### Bulk modulus and shear modulus for elemental crystals

For this exercise, 9 elemental crystals were calculated with MACE-MPA-0 in MACE 0.3.16, and the table gives their bulk modulus and shear modulus.

| crystal | bulk modulus (GPa) | shear modulus (GPa) |
|---|---|---|
| W (bcc) | 368.0 | 150.8 |
| Ca (fcc) | 16.2 | 6.5 |
| Sr (bcc) | 11.9 | 4.1 |
| Pt (fcc) | 250.2 | 49.1 |
| Sn (I4/mmm) | 34.0 | 12.2 |
| Rb (bcc) | 6.4 | 1.8 |
| Li (R-3m) | 14.4 | 4.9 |
| Mo (bcc) | 307.1 | 109.5 |
| Y (fcc) | 42.0 | 21.8 |

Of the crystals in the table, W has the highest bulk modulus, 368.0 GPa, and Rb the lowest, 6.4 GPa. The order by bulk modulus and the order by shear modulus are identical here.